Table of mean nearest-neighbour distance and Fermi velocity for crystals that contain nitrogen

The values of mean nearest-neighbour distance and Fermi velocity shown here for 7 crystals that contain nitrogen come from PBEsol calculations carried out in Quantum ESPRESSO.

| crystal | structure | mean nearest-neighbour distance (Å) | mean Fermi velocity (×10⁵ m/s) |
|---|---|---|---|
| MgN2 | I4/mmm | 1.5503 | 4.27 |
| ZrTiN2 | R3m | 2.0083 | 4.37 |
| AlInSbN | R3m | 2.1520 | 4.54 |
| Ga2AsN | R3m | 2.0913 | 4.78 |
| NbWCN | P-6m2 | 2.0737 | 5.08 |
| MoN | WC type | 2.1646 | 6.45 |
| ZrN | zinc blende | 2.1316 | 6.62 |

The Fermi velocity and the mean nearest-neighbour distance go roughly together in this table, in that a higher Fermi velocity usually comes with a larger mean nearest-neighbour distance. One exception is NbWCN against AlInSbN: NbWCN has the higher Fermi velocity (5.08 ×10⁵ m/s against 4.54 ×10⁵ m/s), yet its mean nearest-neighbour distance is smaller, at 2.0737 Å compared with 2.1520 Å. The mean nearest-neighbour distance ranges from 1.5503 Å for MgN2 up to 2.1646 Å for MoN.